For each of 15 magnesium vacancies, the table gives maximum atomic spin moment and defect formation energy. These are PBEsol results obtained with VASP 6.6.1.

| crystal | crystal structure | defect | max. spin moment of an atom (μB) | defect formation energy (eV) |
|---|---|---|---|---|
| Mg2NCl | R-3m | Mg vacancy, cell of 27 atoms | 0.3 | 4.824 |
| Cs2Mg2I3Br3 | P-6m2 | Mg vacancy, cell of 29 atoms | 0.3 | 5.009 |
| MgS | P6_3mc | Mg vacancy (site 1 of 4), cell of 47 atoms | 0.3 | 6.251 |
| Mg4Si2GeSnN8 | P1 | Mg vacancy (site 2 of 4), cell of 31 atoms | 0.3 | 6.732 |
| MgZnO2 | R-3m | Mg vacancy, +2.4% biaxial strain in the (0001) plane, cell of 27 atoms | 0.2 | 7.265 |
| CaMgO4 | P2_1/c | Mg vacancy, cell of 23 atoms | 0.2 | 7.395 |
| Mg3ZnO4 | C2/m | Mg vacancy (site 1 of 2), cell of 31 atoms | 0.2 | 7.567 |
| Mg5ZnO6 | Cm | Mg vacancy (site 5 of 5), cell of 35 atoms | 0.2 | 8.200 |
| Mg2Hf3O8 | P6_3mc | Mg vacancy (4-fold site), cell of 25 atoms | 0.5 | 8.335 |
| MgSiO3 | Pnma | Mg vacancy, cell of 39 atoms | 0.2 | 8.335 |
| Mg2Zn2CdO5 | Cm | Mg vacancy (site 2 of 2), cell of 29 atoms | 0.3 | 8.348 |
| MgZnGe2O6 | R3 | Mg vacancy, cell of 39 atoms | 0.2 | 9.058 |
| MgGa2O4 | R3m | Mg vacancy (4-fold site), cell of 27 atoms | 0.5 | 9.092 |
| MgSnO3 | R-3 | Mg vacancy, cell of 39 atoms | 0.3 | 9.472 |
| MgCdF4 | Cmmm | Mg vacancy, +1.5% biaxial strain in the (010) plane, cell of 23 atoms | 0.2 | 12.095 |

Defect formation energy: maximum 12.095 eV (the Mg vacancy in MgCdF4), minimum 4.824 eV (the Mg vacancy in Mg2NCl). Sorting by maximum atomic spin moment gives no clear pattern in defect formation energy. The defects are neutral. Energies refer to atoms exchanged with the pure elements.